We used SIESTA with AM05 to calculate the mean nearest-neighbour distance and formation energy of 8 crystals that contain tantalum, and the table summarizes what came out.

| crystal | structure | mean nearest-neighbour distance (Å) | formation energy (eV/atom) |
|---|---|---|---|
| Ta2W2Si7Ge | Imm2 | 2.6389 | -0.4747 |
| Ta2V2Si7Ge | Imm2 | 2.6102 | -0.4948 |
| Ta2SbPS2 | Cm | 2.4911 | -0.6507 |
| Ba2LaTaO6 | Fm-3m | 2.2435 | -3.1548 |
| TaC | rock salt | 2.2174 | -0.7105 |
| TaAsO | P2_1/c | 2.2054 | -1.2497 |
| Ba2TaRuO6 | P4/mmm | 2.1501 | -2.5736 |
| LiTaO3 | Cmcm | 1.9057 | -2.5693 |

On the whole, crystals with a larger mean nearest-neighbour distance also tend to have a higher formation energy, although the trend is not without exceptions. Ba2LaTaO6 and TaAsO go against this tendency: with a mean nearest-neighbour distance of 2.2435 Å, Ba2LaTaO6 exceeds TaAsO (2.2054 Å) in this respect, yet its formation energy, -3.1548 eV/atom, is lower than that of TaAsO, -1.2497 eV/atom.